For 6 sheets that contain chlorine I computed the electron affinity, minimum direct gap and energy above the bulk with rev-vdW-DF2. The calculations were carried out in VASP 6.6.1, and the table summarizes the results.

```
crystal          form  electron affinity (eV)  minimum direct gap (eV)  energy above the bulk (J/m²)
Ge2NCl   single layer                    4.72                      1.2                         0.280
CdSnCl4  single layer                    3.96                      3.4                         0.194
ZnCl2        4 layers                    3.81                      4.1                         0.221
Mg3ICl5      2 layers                    2.61                      4.7                         0.170
MgCl2        4 layers                    2.62                      5.6                         0.206
CaCl2        3 layers                    2.75                      5.6                         0.177
```

The calculated energy above the bulk is lowest for Mg3ICl5, with 0.170 J/m², and highest for Ge2NCl, with 0.280 J/m². As a rule, though not without exception, a crystal with a larger electron affinity also has a higher energy above the bulk here. I find a departure from this tendency in CdSnCl4 and ZnCl2. The electron affinity is 3.96 eV for CdSnCl4 and 3.81 eV for ZnCl2, so it is larger for CdSnCl4, yet the energy above the bulk of CdSnCl4, 0.194 J/m², is lower than the 0.221 J/m² of ZnCl2.